## A table of band gap and mean nearest-neighbour distance for sheets that contain sulfur

For 9 sheets that contain sulfur the table gives band gap and mean nearest-neighbour distance, each value calculated at the PBE+D3(BJ) level with GPAW 26.7.0.

```
crystal,form,band gap (eV),mean nearest-neighbour distance (Å)
GeSeS,2 layers,0.00,2.478
SiSn3S8,2 layers,1.21,2.442
PtTeS,2 layers,0.00,2.547
TiS2,"turned 180°, S over Ti",0.00,2.414
NbWSeS3,single layer,0.00,2.444
Pt2TeS3,single layer,0.33,2.465
NbTeS,single layer,0.00,2.574
In2SeS,"parallel, S over a hollow",1.20,2.593
TiSeS,5 layers,0.00,2.453
```

Sorting by mean nearest-neighbour distance leaves the band gaps scattered, so for this set there is no clear link between them. For SiSn3S8 and NbWSeS3 the mean nearest-neighbour distance barely differs (2.442 Å, 2.444 Å), whereas the band gap clearly does (1.21 eV, 0.00 eV). In2SeS comes out with the largest mean nearest-neighbour distance in the table, 2.593 Å, while TiS2 has the smallest, 2.414 Å.